The following table holds calculated values of the elastic constant C33, elastic constant C13, bulk modulus and minimum optical phonon frequency for 13 crystals of four elements. The calculations were done with MACE-MPA-0 in MACE.

| crystal | structure | C33 (GPa) | C13 (GPa) | bulk modulus (GPa) | min. optical phonon at Γ (cm⁻¹) |
|---|---|---|---|---|---|
| LaInTeO | R3m | 77.6 | 24.8 | 53.5 | 48.9 |
| Mg2Cd2TeS3 | P3m1 | 80.4 | 32.1 | 45.0 | 28.2 |
| SrLi3AuSb2 | R3m | 89.0 | 19.4 | 42.7 | 34.0 |
| Al5SbAs2P2 | I-4m2 | 110.9 | 64.8 | 80.7 | 66.8 |
| InBAsN | P3m1 | 153.6 | 55.5 | 73.2 | 78.0 |
| LiCuPt2O6 | R32 | 162.5 | 122.8 | 159.2 | -212.6 |
| GaBSbN | P3m1 | 162.9 | 43.1 | 60.0 | 74.0 |
| Nb2NiIrSi2 | R-3m | 210.0 | 121.9 | 134.4 | 83.7 |
| Hf2NiPtSn2 | R3m | 222.6 | 94.3 | 138.2 | 82.3 |
| Fe5CoNiPt | P4/mmm | 224.6 | 165.5 | 170.1 | 97.3 |
| Ti3Ni3Si2Ge | P-6 | 257.2 | 142.3 | 167.0 | 118.6 |
| YSc2AlN4 | P4/mmm | 394.1 | 119.1 | 181.6 | -279.6 |
| TaNb3B3C | R3m | 484.0 | 194.0 | 293.8 | 116.4 |

Where the elastic constant C13 is higher, the bulk modulus is mostly higher too. This does not hold for LiCuPt2O6 and YSc2AlN4. The elastic constant C13 of LiCuPt2O6 is higher (122.8 GPa against 119.1 GPa), but its bulk modulus is lower, at 159.2 GPa against 181.6 GPa.

In the table of phonon frequencies, a negative value should be read as an imaginary frequency. Where one appears, the structure is not stable in the form that was computed.